The table below lists the Poisson's ratio, transverse speed of sound and elastic constant C13 of 7 crystals of space group R3m, calculated with PET-OMAD-S in UPET.

```
crystal	Poisson's ratio	transverse speed of sound (km/s)	C13 (GPa)
TlBiTeSe	0.2815	1.462	26
CdHgS2	0.3783	1.585	43
GaHgSbTe	0.3132	1.636	29
Ge7Pb3	0.3147	1.727	29
Cd2SnPb2S5	0.3207	1.948	51
Al2Ga5Bi3As4	0.2858	2.037	29
TiNbN2	0.3993	2.876	180
```

Of all crystals in the table, TiNbN2 has the highest elastic constant C13 (180 GPa), and TlBiTeSe has the lowest elastic constant C13 (26 GPa). On the whole, the Poisson's ratio rises with the elastic constant C13: where the elastic constant C13 is higher, the Poisson's ratio is mostly higher too. Cd2SnPb2S5 and CdHgS2 go against this tendency. The elastic constant C13 is 51 GPa for Cd2SnPb2S5 and 43 GPa for CdHgS2, so it is higher for Cd2SnPb2S5, but the Poisson's ratio of Cd2SnPb2S5 is lower: 0.3207 compared with 0.3783.